# Films with (100) faces: calculated minimum direct gap, electron affinity and ionisation energy

For 9 films with (100) faces, minimum direct gap, electron affinity and ionisation energy were computed using TPSS in VASP 6.6.1, and the results are collected below. Structures used here were first relaxed at the PBEsol level.

| crystal | crystal structure | film | minimum direct gap (eV) | electron affinity (eV) | ionisation energy (eV) |
|---|---|---|---|---|---|
| ZrO2(100) | P4_2/nmc | 8.9 Å | 3.3 | 1.859 | 5.0 |
| Sr2Li2TeC(100) | Pmn2_1 | 8.2 Å | 0.4 | 1.998 | 2.3 |
| ZnCl2(100) | Pna2_1 | 6.4 Å | 4.8 | 2.730 | 7.5 |
| HfTiO4(100) | Pmn2_1 | 5.8 Å | 4.3 | 3.342 | 7.6 |
| Ga3In2As4P(100) | I-4m2 | 8.2 Å | 1.2 | 3.876 | 4.9 |
| Ag2Se(100) | P2_12_12_1 | 4.5 Å | 1.4 | 4.060 | 5.5 |
| SiGeO4(100) | P2_1 | 4.4 Å | 4.4 | 4.104 | 8.4 |
| Ga2InN3(100) | Cmc2_1 | 5.0 Å | 1.3 | 4.617 | 5.9 |
| SnSiO4(100) | Pmn2_1 | 7.4 Å | 0.8 | 5.703 | 6.5 |

The ionisation energy mostly follows the minimum direct gap: the larger the one, the higher the other, with some exceptions. Compare ZrO2(100) with SnSiO4(100). The minimum direct gap of ZrO2(100) is 3.3 eV, that of SnSiO4(100) 0.8 eV, and yet the ionisation energy of ZrO2(100) (5.0 eV) is lower than that of SnSiO4(100) (6.5 eV). The minimum direct gap ranges from 0.4 eV for Sr2Li2TeC(100) to 4.8 eV for ZnCl2(100).